Computed elastic constant C44, lattice thermal conductivity at 300 K and Young's modulus for a set of crystals with the wurtzite structure

Calculated values (PET-MAD-S 1.6, UPET) of the elastic constant C44, lattice thermal conductivity at 300 K and Young's modulus for 9 crystals with the wurtzite structure follow.

| crystal | C44 (GPa) | lattice thermal conductivity at 300 K (W/(m K)) | Young's modulus (GPa) |
|---|---|---|---|
| CdSe | 14 | 7.4 | 44 |
| MgSe | 16 | 23.2 | 46 |
| ZnTe | 20 | 24.8 | 62 |
| ZnSe | 24 | 19.0 | 74 |
| ZnS | 28 | 40.3 | 87 |
| SiGe | 40 | 139.4 | 122 |
| AlN | 118 | 279.3 | 311 |
| SiC | 144 | 465.1 | 403 |
| BN | 316 | 669.4 | 839 |

The tendency is clear but not strict: a higher lattice thermal conductivity at 300 K usually means a higher Young's modulus. The tendency fails for MgSe and ZnSe. Although MgSe has the higher lattice thermal conductivity at 300 K (23.2 W/(m K) against 19.0 W/(m K)), its Young's modulus is lower (46 GPa against 74 GPa).

The mean lattice thermal conductivity at 300 K is 16.5 W/(m K) among the 3 crystals that contain selenium and 269.7 W/(m K) among the rest. In the series ZnS 40.3 W/(m K), ZnSe 19.0 W/(m K), ZnTe 24.8 W/(m K), the lattice thermal conductivity at 300 K shows no steady trend down the group. Of all entries, BN has the highest lattice thermal conductivity at 300 K, at 669.4 W/(m K), and CdSe the lowest, at 7.4 W/(m K).